Films with (010) faces: calculated surface energy and minimum direct gap

Here we compare 9 films with (010) faces in terms of their surface energy and minimum direct gap. The values were computed with PBE, using CP2K 2026.2.

| crystal | crystal structure | film | surface energy (J/m²) | minimum direct gap (eV) |
|---|---|---|---|---|
| YScAlInN4(010) | Cm | 7.0 Å | 1.08 | 1.5 |
| TaAlO4(010) | Pbcn | 5.7 Å | 0.78 | 4.4 |
| SnO2(010) | Pbcn | 11.7 Å | 1.27 | 0.9 |
| AlGa4As5(010) | Cm | 6.1 Å | 0.64 | 0.8 |
| AlGaIn2Sb4(010) | Cm | 11.4 Å | 0.40 | 0.6 |
| KYC4(010) | C2/m | 3.9 Å | 0.46 | 3.1 |
| BaSeS(010) | Cc | 9.8 Å | 0.54 | 1.2 |
| Al4SbAs3(010) | Cm | 4.1 Å | 0.52 | 2.0 |
| Sc3AlInN5(010) | Imm2 | 9.0 Å | 0.96 | 1.2 |

In this table, the surface energy and the minimum direct gap show no clear relation to each other.